### Computed maximum gap near the Fermi level and maximum atomic spin moment of point defects in crystals that contain indium

Below are 9 point defects in crystals that contain indium with their maximum gap near the Fermi level and maximum atomic spin moment. All values are calculated: revPBE, run in SIESTA 5.4.2. All structures had been relaxed with PBEsol first.

```
crystal    crystal structure                                                                                       defect  max. gap near the Fermi level (eV)  max. spin moment of an atom (μB)
GaInO3                   R32                                                                                      8.33% N                               0.640                              0.70
ZnIn4CdO8              F-43m                                                                    N-doped, cell of 28 atoms                               0.670                              0.55
Al2GaInO6                 R3                                                                 In vacancy, cell of 39 atoms                               3.072                              0.46
Rb3InS3                 C2/m                                                                 In vacancy, cell of 27 atoms                               2.361                              0.41
In2O3                   Ia-3                                                   In vacancy (site 2 of 2), cell of 39 atoms                               1.350                              0.30
ScInCu2O4              P-3m1                                                                 In vacancy, cell of 31 atoms                               1.654                              0.26
ScGaIn2O6                 R3                                                                   Pb-doped, cell of 40 atoms                               1.450                              0.22
ScInN2                  P3m1  N vacancy (next to 1 In and 3 Sc), −1% biaxial strain in the (0001) plane, cell of 35 atoms                               1.572                              0.15
GaIn3O6                   R3                                                             F interstitial, cell of 41 atoms                               1.318                              0.14
```

Of all entries, the In vacancy in Al2GaInO6 has the largest maximum gap near the Fermi level (3.072 eV) and GaInO3 with 8.33% N the smallest (0.640 eV). The maximum gap near the Fermi level and the maximum atomic spin moment show no clear connection here.